We report here the elastic constant C12, shear modulus and lattice parameter a of 7 crystals with the rock-salt structure, as calculated at the PET-OMAD-S level in UPET.

| crystal | C12 (GPa) | shear modulus (GPa) | a (Å) |
|---|---|---|---|
| SrTe | 8.36 | 20.37 | 6.61 |
| ZnTe | 27.48 | 21.83 | 5.66 |
| GeS | 14.10 | 36.77 | 5.34 |
| PtSe | 76.91 | 29.10 | 5.21 |
| SnC | 93.40 | 109.89 | 4.74 |
| GeC | 107.85 | 142.13 | 4.34 |
| SiC | 122.39 | 283.32 | 4.04 |

Broadly speaking, the lattice parameter a and the elastic constant C12 move in opposite directions: where the former is larger, the latter is usually lower. ZnTe and GeS depart from this pattern: with 5.66 Å against 5.34 Å, ZnTe has the larger lattice parameter a, yet its elastic constant C12 of 27.48 GPa is higher than the 14.10 GPa found for GeS. The mean elastic constant C12 is 107.88 GPa for the 3 crystals that contain carbon and 31.71 GPa for those that do not.